The table lists band gaps for 11 crystals that contain fluorine, calculated with r2SCAN in the unnamed code. Mean atomic mass is not a calculated result. It follows from the formula.

```
crystal                    band gap (eV)  mean atomic mass (u)
BaF2 (P6_3/mmc)                     6.65                    58
BaF2 (fluorite)                     7.40                    58
LaOF (P4/nmm)                       5.05                    58
SeF4 (P2_12_12_1)                   4.84                    31
LaF3 (P6_3/mmc)                     6.76                    49
BaMgF4 (Cmc2_1)                     8.00                    40
CF4 (C2/c)                         10.44                    18
Si2F (P6/mmm)                       0.00                    25
SnF4 (I4/mmm)                       4.22                    39
CoF3 (P-1)                          0.63                    29
CsPbF3 (cubic perovskite)           4.60                    79
```

At the top of the band gap range is CF4 with 10.44 eV. At the bottom is Si2F with 0.00 eV. Sorting by band gap gives no recognisable pattern in mean atomic mass. For the 3 crystals that contain barium, the mean band gap comes to 7.35 eV. The other crystals give 4.57 eV.